Calculated values: degree of spin polarisation near the Fermi level, net spin moment per atom and Fermi velocity of crystals of three elements

All values in the table were calculated with LAK in VASP 6.6.1 and give the degree of spin polarisation near the Fermi level, net spin moment per atom and Fermi velocity of 8 crystals of three elements.

```
crystal            degree of spin polarisation (%)  net moment per atom (μB)  mean Fermi velocity (×10⁵ m/s)
Fe2RuSn (F-43m)                               39.8                     1.601                           3.883
Fe2IrSn (F-43m)                               45.0                     1.542                           4.509
Fe2NiSn (F-43m)                               23.1                     1.496                           5.189
MnNi2Pt (C2/m)                                58.3                     1.437                           3.657
FeNi2Pt (C2/m)                                71.1                     1.298                           2.838
NbCo2Pt (Heusler)                              3.0                     0.939                           3.944
AlCu2Mo (F-43m)                               11.4                     0.571                           5.652
LiVO2 (P4/mmm)                                99.7                     0.500                           3.747
```

- In the table, the highest Fermi velocity belongs to AlCu2Mo (5.652 ×10⁵ m/s) and the lowest Fermi velocity to FeNi2Pt (2.838 ×10⁵ m/s).
- Where the degree of spin polarisation near the Fermi level is higher, the Fermi velocity is mostly lower.
- Compared with NbCo2Pt, Fe2NiSn has the higher degree of spin polarisation near the Fermi level (23.1 % against 3.0 %), yet its Fermi velocity is higher, at 5.189 ×10⁵ m/s against 3.944 ×10⁵ m/s.
- Crystals that contain platinum (3 in the table) average 3.480 ×10⁵ m/s in Fermi velocity, the others 4.596 ×10⁵ m/s.